### Minimum direct gap, formation energy and volume per atom across a set of crystals that contain gallium

We start from 8 crystals that contain gallium. For each of them the table gives the minimum direct gap, formation energy and volume per atom, calculated at the r2SCAN level with VASP.

| crystal | structure | minimum direct gap (eV) | formation energy (eV/atom) | volume per atom (Å³) |
|---|---|---|---|---|
| Al4GaSb5 | Imm2 | 1.49 | -0.247 | 29.4 |
| Ga4TeSeS2 | Fmm2 | 0.25 | -0.427 | 24.6 |
| Mg2GaCuTe4 | I-42m | 1.31 | -0.667 | 30.5 |
| AlGaCdTe2S2 | C2 | 1.67 | -0.735 | 27.7 |
| ScGa2InS6 | P-3m1 | 0.42 | -0.993 | 20.9 |
| Al3GaCd2S8 | C2 | 3.12 | -1.089 | 22.7 |
| CsGaS2 | C2/c | 3.77 | -1.257 | 31.5 |
| AlGa3O6 | R3 | 4.32 | -2.411 | 9.4 |

Crystals with a higher formation energy mostly have a smaller minimum direct gap, although this is a tendency rather than a strict rule. The tendency does not hold for Al4GaSb5 and ScGa2InS6. The formation energy of Al4GaSb5 is higher, -0.247 eV/atom against -0.993 eV/atom, but its minimum direct gap, 1.49 eV, is larger than that of ScGa2InS6, 0.42 eV. Split the table into the 3 crystals that contain tellurium and the rest. The mean minimum direct gap is 1.08 eV in the first group and 2.62 eV in the second. A calculation like this cannot show that a crystal can be made, and some of the crystals listed have so far existed only on paper.